**Computed band gap and electron affinity for a set of films with (010) faces**

For 15 films with (010) faces, the band gap and electron affinity were calculated with PBE. The program used was VASP 6.6.1. The table below shows the results.

| crystal | crystal structure | film | band gap (eV) | electron affinity (eV) |
|---|---|---|---|---|
| LuTaO4(010) | Pc | 15.3 Å | 3.785 | 3.62 |
| Na3Ag2F5(010) | Immm | 9.7 Å | 1.429 | 3.58 |
| Al4SbAsP2(010) | Cm | 10.1 Å | 0.700 | 4.52 |
| SiO2(010) | Cc | 4.4 Å | 5.354 | 2.91 |
| Al3BP4(010) | Cm | 7.4 Å | 1.603 | 3.97 |
| Al2InSbP2(010) | – | 12 Å, Sb at the surface | 0.313 | 4.12 |
| Al2InSb3(010) | Imm2 | 20.2 Å | 0.642 | 4.05 |
| AlGa5P6(010) | Cm | 17.5 Å | 1.138 | 4.25 |
| Zn2Cd3TeSe4(010) | Cm | 4.3 Å | 2.030 | 3.66 |
| Ga2In3As2P3(010) | Cm | 4.1 Å | 1.755 | 3.57 |
| TiSnPb2O6(010) | Amm2 | 4.0 Å | 1.489 | 3.66 |
| Al5GaAs4P2(010) | Cm | 12.0 Å | 1.067 | 4.25 |
| GaIn3N4(010) | Cm | 7.0 Å | 0.649 | 4.75 |
| SiGe2C3(010) | Cm | 9.6 Å | 0.165 | 4.45 |
| ZrTiO4(010) | P2_12_12 | 5.1 Å | 2.895 | 3.80 |

The electron affinity and the band gap tend to move in opposite directions: a larger electron affinity usually goes with a smaller band gap. ZrTiO4(010) and Na3Ag2F5(010) do not follow this tendency. ZrTiO4(010) has the larger electron affinity (3.80 eV against 3.58 eV), but its band gap is larger (2.895 eV against 1.429 eV).